We used VASP 6.6.1 with r2SCAN to calculate the band gaps of 8 crystals of four elements, and the table summarizes what came out. Each structure was first relaxed with PBEsol, and these calculations started from the result. The column of mean atomic masses is derived from the formulas, not from the calculations.

```
crystal             band gap (eV)  mean atomic mass (u)
B4SbAs2P (P-42m)             1.05                  43.2
YSc2InN4 (P4/mmm)            0.84                  43.7
Ta4NbVN6 (P-6)               0.00                  79.3
BaSrTe2O6 (Pm)               2.37                  57.6
TiAl5WMo (P4/mmm)            0.00                  57.8
Sr2ZrTiO6 (P4/mcc)           3.05                  41.0
BaSrHf2O6 (P4/mmm)           4.21                  67.8
Hf3SiGe2N8 (Pm)              2.44                  58.6
```

The mean band gap is 3.21 eV among the 3 crystals that contain strontium and 0.87 eV among those that do not. No consistent trend links the band gap to the mean atomic mass in these data.